Tin-doped crystals and their calculated distance to the site's neighbours and maximum atomic spin moment

The table below lists the distance to the site's neighbours and maximum atomic spin moment of 10 tin-doped crystals, calculated with PBEsol in VASP 6.6.1.

| crystal | crystal structure | defect | mean distance to neighbours (Å) | max. spin moment of an atom (μB) |
|---|---|---|---|---|
| K2BaMgP2O8 | P-3m1 | Sn-doped, cell of 42 atoms | 1.9409 | 0.44 |
| CsAlO2 | Fd-3m | Sn-doped, cell of 32 atoms | 2.0007 | 0.20 |
| NaLiNb2O6 | R3 | Sn-doped, cell of 40 atoms | 2.0295 | 0.16 |
| LiTaO3 | Cmcm | Sn-doped, cell of 30 atoms | 2.0353 | 0.50 |
| LaCoO3 | R-3c | Sn-doped, cell of 40 atoms | 2.0361 | 1.83 |
| ZnSb2O4 | P4_2/mbc | Sn-doped, cell of 28 atoms | 2.0497 | 0.28 |
| LaTaO4 | Cmc2_1 | Sn-doped, cell of 24 atoms | 2.0555 | 0.42 |
| CdSb2O6 | P-31m | Sn-doped, cell of 27 atoms | 2.0730 | 0.08 |
| LiIO3 | P6_3 | Sn-doped, cell of 30 atoms | 2.0844 | 0.10 |
| ScRuBi2O6 | R3 | Sn-doped, cell of 30 atoms | 2.4643 | 1.03 |

Within this table, the maximum atomic spin moment and the distance to the site's neighbours show no clear relation to each other. The distance to the site's neighbours ranges from 1.9409 Å for Sn-doped K2BaMgP2O8 to 2.4643 Å for Sn-doped ScRuBi2O6.